## Change in volume per atom and distance to the site's neighbours of point defects in crystals that contain arsenic

This table gives change in volume per atom and distance to the site's neighbours for 11 point defects in crystals that contain arsenic. The values are not measured. They were calculated with PET-OMat-S, using UPET.

| crystal | crystal structure | defect | change in volume (%) | mean distance to neighbours (Å) |
|---|---|---|---|---|
| Ca3SbAs | Pmm2 | 5.56% La, −1% biaxial strain in the (001) plane | 0.3 | 3.33 |
| Ga4In3As2P5 | Cm | 16.7% Sn | 0.4 | 2.60 |
| Al2AsP | P3m1 | Be-doped, cell of 48 atoms | -1.0 | 2.28 |
| Al2Ga2As3P | Pm | Fe-doped, cell of 32 atoms | -0.4 | 2.40 |
| AlGa3As2N2 | P3m1 | Si-doped, cell of 32 atoms | -0.9 | 2.38 |
| SrAuAs | Cmcm | Sn-doped, +3% biaxial strain in the (10-10) plane, cell of 24 atoms | 0.8 | 2.70 |
| ZnSnAs2 | I-42d | Cd-doped, cell of 32 atoms | 1.5 | 2.65 |
| Nb3AsP2 | Cm | 16.7% C | -1.9 | 2.42 |
| AlIn4As5 | R3m | 6.67% Si | -0.3 | 2.58 |
| AlGa3Sb3As | P3m1 | 8.33% Se | -0.8 | 2.66 |
| In2Pt10AsP | Pmmm | 10% Ga | 1.2 | 2.86 |

Of all crystals in the table, Cd-doped ZnSnAs2 has the largest change in volume per atom and Nb3AsP2 with 16.7% C the smallest. As a rule of thumb for this table, the larger the distance to the site's neighbours, the larger the change in volume per atom. Not every pair of crystals follows it. Compare Ca3SbAs with 5.56% La and Cd-doped ZnSnAs2. Ca3SbAs with 5.56% La has the larger distance to the site's neighbours, 3.33 Å against 2.65 Å. Its change in volume per atom, however, is smaller: 0.3 % against 1.5 %. Likewise, Nb3AsP2 with 16.7% C does not follow the tendency when set against Si-doped AlGa3As2N2. With 2.42 Å, Nb3AsP2 with 16.7% C has the larger distance to the site's neighbours, while Si-doped AlGa3As2N2 has 2.38 Å. The change in volume per atom of Nb3AsP2 with 16.7% C, however, is smaller: -1.9 %, where Si-doped AlGa3As2N2 has -0.9 %. Although Sn-doped SrAuAs and AlGa3Sb3As with 8.33% Se are almost equal in distance to the site's neighbours (2.70 Å, 2.66 Å), they differ clearly in change in volume per atom (0.8 %, -0.8 %).